## Crystals that contain carbon: minimum optical phonon frequency and volume per atom

This table covers 14 crystals that contain carbon. For each crystal it gives the minimum optical phonon frequency and volume per atom. The values come from calculations with MACE-MPA-0 in MACE 0.3.16.

| crystal | min. optical phonon at Γ (cm⁻¹) | volume per atom (Å³) |
|---|---|---|
| Li2MgC2O6 (R-3) | 113.0 | 9.576 |
| Zr2Si3C5 (P3m1) | −45.1 | 12.873 |
| ZrSi7C8 (P3m1) | −52.7 | 11.215 |
| Zr2NbCN2 (Pm) | 128.3 | 12.869 |
| ZrGeC2 (R3m) | 16.0 | 14.410 |
| Ni6BC2 (P-62m) | −182.3 | 8.561 |
| Ti3Nb3C4 (P3m1) | −76.2 | 13.012 |
| Hf5C4N (R-3m) | 74.0 | 12.368 |
| Ta2Ru2CN3 (P3m1) | −62.5 | 11.392 |
| Si2SnCO8 (C2) | 103.2 | 12.641 |
| Sr2Hg2TeC (P-6) | −134.6 | 27.020 |
| Al4C3 (R-3m) | 166.2 | 11.641 |
| Nb3Al3C4 (P3m1) | −86.0 | 12.685 |
| Ta8C3N5 (Pmm2) | −85.2 | 11.105 |

Al4C3 has the highest minimum optical phonon frequency, with 166.2 cm⁻¹. Ni6BC2 has the lowest, with −182.3 cm⁻¹. In this table the minimum optical phonon frequency and the volume per atom show no clear relation.

Check the phonon table for negative frequencies. Each one stands for an imaginary frequency. Their presence means that this form of the structure is not stable.